### Table of electron affinity, band gap and ionisation energy for films that contain aluminium

The table below lists the electron affinity, band gap and ionisation energy of 7 films that contain aluminium, calculated with HSE06@PBE in GPAW. The crystal structures were relaxed beforehand with PBEsol.

```
crystal           crystal structure                    film  electron affinity (eV)  band gap (eV)  ionisation energy (eV)
AlIn2SbP2(100)                 Imm2                   8.4 Å                   3.702          1.589                    5.29
AlGaInAs3(100)                    –  8 Å, As at the surface                   3.753          1.608                    5.36
AlIn4As2P3(010)                  Cm                   6.2 Å                   4.499          1.094                    5.59
Al2In2BAs5(010)                  Cm                   4.0 Å                   3.577          2.212                    5.79
Al5As4P(010)                     Cm                   8.0 Å                   4.004          1.845                    5.85
Al2GaInN4(11-20)               P3m1                   4.8 Å                   3.946          2.198                    6.14
AlInO3(11-20)                   R3m                   4.9 Å                   4.595          2.769                    7.36
```

The largest band gap in the table belongs to AlInO3(11-20), with 2.769 eV. The smallest belongs to AlIn4As2P3(010), with 1.094 eV. A larger band gap mostly goes with a higher ionisation energy in this table.

The trend does not hold for every pair. AlIn2SbP2(100) has the larger band gap (1.589 eV against 1.094 eV), yet its ionisation energy is lower than that of AlIn4As2P3(010) (5.29 eV against 5.59 eV). The mean band gap is 1.509 eV over the 3 crystals that contain phosphorus and 2.197 eV over the rest.